### Table of band gap, density and volume per atom: crystals that contain oxygen

VASP 6.6.1 calculations with PBEsol gave the band gap, density and volume per atom of the 12 crystals that contain oxygen set out in the table. Mean atomic masses are worked out from the formulae alone and are not part of the computed results.

| crystal | band gap (eV) | mean atomic mass (u) | density (g/cm³) | volume per atom (Å³) |
|---|---|---|---|---|
| Mg3WO6 (P2_1/c) | 3.16 | 35.27 | 5.738 | 10.208 |
| Hf3GeO8 (R-3) | 3.52 | 61.34 | 9.622 | 10.586 |
| Sc2FeRuO6 (R3) | 0.00 | 34.28 | 5.276 | 10.789 |
| Li4SO (P4/mmm) | 2.61 | 12.64 | 1.839 | 11.409 |
| AlGaBi2O6 (R3) | 2.91 | 61.07 | 8.807 | 11.514 |
| TaInO4 (I4_1/amd) | 2.68 | 59.96 | 8.154 | 12.211 |
| MgTa2O6 (C2/m) | 4.36 | 53.58 | 7.208 | 12.343 |
| WSiO4 (Pnna) | 0.00 | 45.99 | 5.909 | 12.923 |
| LiBiO2 (R-3m) | 1.12 | 61.98 | 7.761 | 13.262 |
| Ba3Si6N2O12 (P-3) | 4.65 | 34.80 | 4.230 | 13.663 |
| V2O5 (I4/mmm) | 0.00 | 25.98 | 2.836 | 15.215 |
| RbAgO (I4/mmm) | 1.47 | 69.78 | 4.859 | 23.844 |

- On the whole, crystals with a higher mean atomic mass also have a higher density. The tendency is not without exceptions.
- It does not hold for RbAgO against TaInO4: mean atomic mass 69.78 u against 59.96 u, but density 4.859 g/cm³ against 8.154 g/cm³, so the density of RbAgO is lower.
- Although the atoms of RbAgO are heavier than those of TaInO4, RbAgO comes out less dense. The reason is volume per atom: 23.844 Å³ against 12.211 Å³.
- For density, the extremes are Hf3GeO8 at 9.622 g/cm³ and Li4SO at 1.839 g/cm³, the former being the highest and the latter the lowest in the set.

Measured band gaps are usually larger than those obtained with PBEsol.